Comparing formation energy and net spin moment per atom among crystals of space group P6/mmm

For 17 crystals of space group P6/mmm, the formation energy and net spin moment per atom were computed with PBEsol. The program used was GPAW. The table summarises the results. The mean atomic mass given in the table is not a result of the calculations. It follows directly from the chemical formula.

| crystal | formation energy (eV/atom) | net moment per atom (μB) | mean atomic mass (u) |
|---|---|---|---|
| FeNiSn2 | −0.178 | 0.426 | 87.99 |
| CeGa2 | −0.569 | 0.143 | 93.19 |
| LuMn6Sn6 | −0.168 | 0.974 | 93.60 |
| YCo5 | −0.096 | 1.152 | 63.93 |
| ScCo5 | −0.096 | 1.143 | 56.60 |
| TiCo6Si6 | −0.649 | 0.036 | 43.84 |
| TiAl6Co6 | −0.389 | 0.176 | 43.34 |
| Fe3Ge2Pb | −0.019 | 0.590 | 86.67 |
| ZrFe6Si6 | −0.593 | 0.551 | 45.75 |
| MgGa6Co6 | −0.234 | 0.258 | 61.25 |
| BaLi9Co2 | 0.296 | 0.209 | 26.47 |
| CaCo2Pb9 | 0.136 | 0.088 | 168.56 |
| LaCo5 | 0.014 | 1.138 | 72.26 |
| LuCo3Ag2 | 0.121 | 0.692 | 94.58 |
| GaFe2 | 0.008 | 0.000 | 60.47 |
| CeZn5 | −0.238 | 0.090 | 77.84 |
| TaMn2B6 | −0.445 | 0.361 | 39.52 |

The net spin moment per atom ranges from 0.000 μB for GaFe2 to 1.152 μB for YCo5. The net spin moment per atom does not follow the formation energy in any clear way here. The 3 crystals that contain gallium have a mean net spin moment per atom of 0.134 μB, while the others have a mean of 0.545 μB.